The mean nearest-neighbour distance and elastic constant C33 of crystals of space group P3m1 from calculation

For 8 crystals of space group P3m1, the mean nearest-neighbour distance and elastic constant C33 were computed with VASP using PBEsol. The values are collected in the table below.

```
crystal     mean nearest-neighbour distance (Å)  C33 (GPa)
Zn2CdHgSe4                                2.515      106.7
MgZn4CdO6                                 1.985      203.0
NbVCO                                     2.107      547.9
MgBeSe2                                   2.312      130.4
Ga2InP3                                   2.380      158.1
Mg2ZnCdSe4                                2.530       86.9
Zn2BeCd3S6                                2.334      141.6
Cd3HgSe2S2                                2.571       87.8
```

The highest elastic constant C33 in the table, 547.9 GPa, belongs to NbVCO, whereas Mg2ZnCdSe4 has the lowest, 86.9 GPa. Crystals with a larger mean nearest-neighbour distance tend to have a lower elastic constant C33.

The tendency is not without exceptions. Thus Ga2InP3 has a larger mean nearest-neighbour distance than MgBeSe2 (2.380 Å against 2.312 Å), yet its elastic constant C33 is higher: 158.1 GPa compared with 130.4 GPa. Averaged over the 4 crystals that contain selenium, the elastic constant C33 is 103.0 GPa, whereas the others average 262.6 GPa.